Minimum optical phonon frequency, mean nearest-neighbour distance and maximum zone-centre phonon frequency without LO shift of crystals that contain gallium

The table below lists minimum optical phonon frequency, mean nearest-neighbour distance and maximum zone-centre phonon frequency without LO shift for 15 crystals that contain gallium, calculated with PET-OMat-S in UPET 0.3.1.

```
crystal,min. optical phonon at Γ (cm⁻¹),mean nearest-neighbour distance (Å),"max. phonon at Γ, no LO shift (cm⁻¹)"
Ga2AgAs2 (Cmmm),-42.41,2.70,148
Ga3In2TlSb6 (Pmm2),24.93,2.76,189
GaCoAgAu (P4mm),78.73,2.61,219
MnGa (P4/mmm),185.44,2.64,254
Ga2Ni3Sn2 (C2/m),67.15,2.47,264
AlGaTl4Sb6 (Pm),13.64,2.80,271
GaAuTeS (Pm),25.28,2.49,316
Al2Ga3Sb5 (R3m),33.13,2.69,317
Al2GaPtRu2 (Cmmm),95.57,2.59,325
Ga7As3P4 (R3m),37.87,2.41,361
Al5GaSb4P2 (Cm),46.26,2.54,362
Li18Ga5Si3 (P3m1),34.09,2.57,433
LaScGaN3 (P3m1),48.68,2.30,567
Al4Ga2As5N (P3m1),32.04,2.33,693
Cr3GaB4 (Pmmm),128.96,1.96,908
```

Values of mean nearest-neighbour distance range from 1.96 Å for Cr3GaB4 to 2.80 Å for AlGaTl4Sb6. The table shows a tendency for maximum zone-centre phonon frequency without LO shift to be lower where mean nearest-neighbour distance is larger. Al2GaPtRu2 and Ga2Ni3Sn2 do not fit this pattern. Mean nearest-neighbour distance is larger for Al2GaPtRu2 (2.59 Å against 2.47 Å), while its maximum zone-centre phonon frequency without LO shift is higher (325 cm⁻¹ against 264 cm⁻¹). Where a phonon frequency in the table is negative, the mode is imaginary, and the structure is unstable in this form.